Listed below are the Poisson's ratio and elastic constant C11 of 17 crystals that contain nitrogen, as calculated with PET-OMat-S in UPET 0.3.1.

| crystal | structure | Poisson's ratio | C11 (GPa) |
|---|---|---|---|
| Sr3GaN3 | P6_3/m | 0.24 | 107 |
| GaIn2AsN2 | P3m1 | 0.33 | 128 |
| Ti3TlN | Pm-3m | 0.38 | 187 |
| Y2In3N5 | I4/mmm | 0.23 | 275 |
| AlMoN2 | P3m1 | 0.35 | 283 |
| GaCo3N | Pm-3m | 0.30 | 339 |
| Zr3Mo2N5 | R-3m | 0.35 | 342 |
| TaMoN | R3m | 0.37 | 344 |
| ZrVN2 | P3m1 | 0.28 | 359 |
| Fe2N3 | P-3m1 | 0.35 | 392 |
| Sc2AlGaN4 | R3m | 0.25 | 405 |
| Mo3N2 | R3m | 0.39 | 415 |
| Nb2W2CN | P4mm | 0.29 | 416 |
| HfNbN2 | P4/mmm | 0.32 | 418 |
| TiCrWN3 | P-3m1 | 0.36 | 436 |
| HfCrCN | P3m1 | 0.24 | 517 |
| ZrSi5N8 | R-3m | 0.19 | 541 |

Of all entries, Mo3N2 has the highest Poisson's ratio (0.39) and ZrSi5N8 the lowest (0.19). No clear connection between elastic constant C11 and Poisson's ratio can be seen in these data. For the crystals that contain molybdenum, 4 in number, the mean Poisson's ratio is 0.36. The rest come to 0.29.